Calculated formation energy, volume per atom and density for crystals that contain oxygen

The table below lists formation energy, volume per atom and density for 7 crystals that contain oxygen. These are calculated values, obtained with MACE-MPA-0+D3(BJ) using MACE.

```
crystal    structure  formation energy (eV/atom)  volume per atom (Å³)  density (g/cm³)
TiSnPb2O6       I4mm                      -2.064                  13.2             8.53
YTiAl2O6       I-42m                      -3.183                   9.6             4.96
CaSc2HfO6     P4/mmm                      -3.028                  12.5             5.39
Hf3SnO8        I-42m                      -3.266                  11.2             9.64
La2O3          P-3m1                      -3.685                  16.1             6.72
Sb2O3           Pccn                      -1.536                  16.9             5.74
LaYO3           C2/m                      -3.691                  14.9             6.13
```

Sb2O3 has the highest formation energy, at -1.536 eV/atom, while LaYO3 has the lowest, at -3.691 eV/atom. For these crystals, knowing the formation energy does not help much in guessing the density.